**Computed formation energy, band gap and mean nearest-neighbour distance in crystals of space group I4/m**

Shown below are 9 crystals of space group I4/m with their formation energy, band gap and mean nearest-neighbour distance. All values were calculated with LDA using GPAW. The band gaps given here come from LDA, which usually gives smaller values than measurement.

```
crystal    formation energy (eV/atom)  band gap (eV)  mean nearest-neighbour distance (Å)
ScAg4                          -0.265          0.000                                 2.85
ScAu4                          -0.625          0.000                                 2.85
TiAlBi2O6                      -2.370          0.000                                 2.02
Ca2ZnWO6                       -2.799          2.921                                 2.00
Sr2ZnWO6                       -2.837          2.927                                 2.04
Ca2TiSnO6                      -3.035          3.378                                 2.03
Sr4CaO5                        -3.098          3.234                                 2.45
Sr2TaGaO6                      -3.151          4.227                                 2.08
Sr2HfTiO6                      -3.620          2.802                                 2.08
```

A similar mean nearest-neighbour distance does not guarantee a similar band gap. TiAlBi2O6 (2.02 Å) and Ca2ZnWO6 (2.00 Å) are close in mean nearest-neighbour distance, yet their band gap is 0.000 eV and 2.921 eV. Knowing the mean nearest-neighbour distance of a crystal in this table says little about its band gap.